Defect formation energy and gap between filled and empty levels of point defects in crystals that contain selenium, calculated

Scope: 14 point defects in crystals that contain selenium. Quantities: defect formation energy and gap between filled and empty levels. All were calculated with PBE+D3(BJ) in Quantum ESPRESSO.

| crystal | crystal structure | defect | defect formation energy (eV) | gap between filled and empty levels (eV) |
|---|---|---|---|---|
| BiSb3Te3Se3 | R3m | Te interstitial, cell of 31 atoms | 1.945 | 0.11 |
| Sb6Te5Se4 | Cm | Se-on-Te antisite (site 5 of 5), cell of 30 atoms | −0.410 | 0.11 |
| Sb2Te2Se | R3m | Te-on-Sb antisite (next to 6 Te), cell of 35 atoms | 0.910 | 0.00 |
| GeSn3Se8 | P2/m | Se vacancy (site 2 of 4), cell of 23 atoms | 0.801 | 0.18 |
| In2SeS | P-3m1 | S vacancy, cell of 31 atoms | 2.520 | 0.52 |
| Sb4Te5Se | Cm | Se interstitial, cell of 31 atoms | 1.446 | 0.11 |
| Sb4Te3Se3 | P2/m | Te vacancy (3-fold site), cell of 29 atoms | 1.507 | 0.25 |
| BiSe | P-3m1 | Bi vacancy (site 3 of 3), cell of 35 atoms | 2.328 | 0.00 |
| SnSeS | P3m1 | H interstitial, cell of 37 atoms | 0.503 | 0.00 |
| SiSe2 | P2_1/c | Si vacancy (site 1 of 2), cell of 23 atoms | 2.323 | 1.71 |
| Sb2SeSI2 | P2_1/m | Se-on-S antisite, cell of 24 atoms | 0.223 | 1.33 |
| GaInSeS | P-6m2 | Se vacancy, cell of 31 atoms | 1.704 | 0.64 |
| In4TeSe2S | P3m1 | Se vacancy (site 2 of 2), cell of 31 atoms | 2.318 | 0.21 |
| Sn3SeS5 | P3m1 | S vacancy (site 2 of 5), cell of 35 atoms | 1.759 | 0.61 |

In this table the defect formation energy and the gap between filled and empty levels show no clear relation. The Si vacancy in SiSe2 (2.323 eV) and the Se vacancy in In4TeSe2S (2.318 eV) are close in defect formation energy. Their gap between filled and empty levels values, 1.71 eV and 0.21 eV, are well apart. Note on defects: neutral charge, with atoms exchanged with the pure elements.